# Crystals of three elements: computed density and volume per atom

Calculations with r2SCAN+D3(BJ) in VASP were carried out for 17 crystals of three elements, and the resulting density and volume per atom are collected in the table. The column with the mean atomic mass is derived from the formula, not from the calculated results.

| crystal | density (g/cm³) | mean atomic mass (u) | volume per atom (Å³) |
|---|---|---|---|
| AlB7N8 (Pmm2) | 2.33 | 13.42 | 9.6 |
| AlPO4 (I-42m) | 2.88 | 20.33 | 11.7 |
| MgCu2F12 (P-4m2) | 3.32 | 25.29 | 12.7 |
| MgSnN2 (P-6m2) | 5.58 | 42.76 | 12.7 |
| B2AsN (Cmm2) | 3.27 | 27.64 | 14.0 |
| TaNbS4 (P-6m2) | 5.70 | 67.02 | 19.5 |
| AlB3As4 (Pmm2) | 3.69 | 44.89 | 20.2 |
| TaWSe4 (P-3m1) | 8.82 | 113.45 | 21.4 |
| Ga3As2P (Imm2) | 5.00 | 65.00 | 21.6 |
| La2Mg5Cd3 (C222) | 4.77 | 73.66 | 25.6 |
| Sn6Se11S (Cm) | 5.73 | 89.61 | 26.0 |
| AsSI (Pnma) | 4.72 | 77.96 | 27.4 |
| GaAlSb2 (Cm) | 4.91 | 85.06 | 28.8 |
| SiTeS (Ima2) | 3.42 | 62.58 | 30.4 |
| GaInSb2 (P3m1) | 5.63 | 107.02 | 31.5 |
| Bi2Te2S (Cm) | 7.27 | 141.04 | 32.2 |
| HgPbSe2 (R3m) | 7.19 | 141.43 | 32.7 |

In terms of volume per atom, HgPbSe2 comes out on top with 32.7 Å³, and AlB7N8 at the bottom with 9.6 Å³. A higher mean atomic mass mostly goes together with a larger volume per atom in this table. A counterexample is given by TaWSe4 and SiTeS. Although TaWSe4 has the higher mean atomic mass (113.45 u against 62.58 u), a smaller volume per atom is obtained for it (21.4 Å³ against 30.4 Å³). Of the crystals listed, 3 contain nitrogen. Their mean volume per atom is 12.1 Å³, against 24.4 Å³ for the remainder.